**Point defects in crystals that contain rubidium compared by change in volume per atom, distance to the site's neighbours and maximum gap near the Fermi level**

For 11 point defects in crystals that contain rubidium, the table gives the change in volume per atom, distance to the site's neighbours and maximum gap near the Fermi level that r2SCAN calculations in VASP 6.6.1 yield.

| crystal | crystal structure | defect | change in volume (%) | mean distance to neighbours (Å) | max. gap near the Fermi level (eV) |
|---|---|---|---|---|---|
| RbIO3 | R3m | 14.3% Ba | -1.9 | 3.060 | 2.95 |
| Rb2PdCl6 | Fm-3m | Ba-doped, cell of 36 atoms | -2.2 | 3.389 | 1.41 |
| CsRbIBr | P4/mmm | S-doped, cell of 32 atoms | -0.4 | 3.673 | 2.64 |
| RbH | rock salt | K-doped, cell of 54 atoms | -0.6 | 2.924 | 3.34 |
| CsRbH2 | P4/mmm | K-doped, cell of 32 atoms | -1.9 | 3.132 | 2.78 |
| RbBr | rock salt | 6.25% S | -0.3 | 3.440 | 3.85 |
| RbK2Cl3 | Immm | 25% Ba | 6.2 | 3.141 | 5.48 |
| RbCaF3 | cubic perovskite | Ra-doped, cell of 35 atoms | 2.1 | 3.001 | 7.16 |
| Rb2SnF6 | P-3m1 | K-doped, cell of 27 atoms | -1.5 | 2.990 | 6.39 |
| Rb2Al2As2O7 | Imm2 | 7.14% N | 1.2 | 1.839 | 2.17 |
| RbLiTa2O6 | Pmm2 | 16.7% F | 3.0 | 2.278 | 2.52 |

The distance to the site's neighbours ranges from 1.839 Å for Rb2Al2As2O7 with 7.14% N to 3.673 Å for S-doped CsRbIBr. Knowing the distance to the site's neighbours of a crystal in this table tells us little about its change in volume per atom. The 3 crystals that contain oxygen have a mean distance to the site's neighbours of 2.392 Å, the others a mean of 3.211 Å.